# Crystals that contain tungsten: maximum atomic spin moments

The maximum atomic spin moments given here for 9 crystals that contain tungsten are computed values. They come from TPSS calculations carried out with VASP 6.6.1. The crystal structures were relaxed beforehand with PBEsol. The column for mean atomic mass needs no calculation. The formula of each crystal determines it.

```
crystal,mean atomic mass (u),max. spin moment of an atom (μB)
FeW (Cmmm),119.84,1.960
FeCu2WSb2 (P4mm),101.72,1.876
HfTi2WO8 (C222),48.84,0.718
Hf2VWO8 (C222),59.98,2.012
HfTiVWO8 (P2),49.09,1.890
Ir2WMoO8 (P-1),66.02,1.121
V2Ni9W (R3m),67.83,0.744
Co3Ni3PtW (P-4m2),91.47,1.008
Ti2VWO8 (C222),38.21,1.712
```

- Knowing the maximum atomic spin moment of a crystal in this table does not help predict its mean atomic mass.
- The maximum atomic spin moment of Hf2VWO8 is the largest in this set, at 2.012 μB. At the other end, HfTi2WO8 has a maximum atomic spin moment of 0.718 μB.
- In maximum atomic spin moment, FeCu2WSb2 and HfTiVWO8 are almost the same, with 1.876 μB and 1.890 μB. In mean atomic mass, they differ markedly, with 101.72 u and 49.09 u.